### Point defects in crystals that contain niobium and their density of states near the Fermi level, defect formation energy and maximum shift of a host atom

Each row of the table is one of 8 point defects in crystals that contain niobium. The columns give the density of states near the Fermi level, defect formation energy and maximum shift of a host atom from PBE calculations. The unnamed code was used for all of them.

| crystal | crystal structure | defect | DOS within 0.4 eV of the Fermi level (states/eV per atom) | defect formation energy (eV) | max. shift of a host atom (Å) |
|---|---|---|---|---|---|
| Ta3Nb2C5 | R-3m | Ta vacancy (site 2 of 2), cell of 39 atoms | 0.32 | 4.54 | 0.095 |
| Nb2AlC | P6_3/mmc | Nb vacancy, cell of 31 atoms | 0.40 | 3.98 | 0.078 |
| NbPS | Immm | P interstitial, cell of 31 atoms | 0.46 | 3.47 | 1.112 |
| NbN | NiAs type | N vacancy, cell of 35 atoms | 0.29 | 2.64 | 0.032 |
| NbAl10Mo | R-3 | Al-on-Mo antisite, cell of 48 atoms | 0.28 | 2.28 | 0.101 |
| Nb3CN2 | Amm2 | C vacancy, cell of 29 atoms | 0.36 | 1.56 | 0.038 |
| HfNbN2 | Pmma | Nb-on-Hf antisite, cell of 32 atoms | 0.38 | 0.87 | 0.027 |
| NbMoN2 | Pmm2 | Nb-on-Mo antisite, cell of 32 atoms | 0.38 | −1.66 | 0.017 |

The range of the maximum shift of a host atom runs from 0.017 Å for the Nb-on-Mo antisite in NbMoN2 to 1.112 Å for the P interstitial in NbPS. Crystals with a larger maximum shift of a host atom mostly have a higher defect formation energy as well. This is a tendency, not a strict rule. Compare the P interstitial in NbPS with the Ta vacancy in Ta3Nb2C5. The maximum shift of a host atom of the P interstitial in NbPS is larger, 1.112 Å against 0.095 Å. But the defect formation energy of the P interstitial in NbPS is lower, 3.47 eV against 4.54 eV. The defects are neutral. Their energies are for atoms exchanged with the pure elements.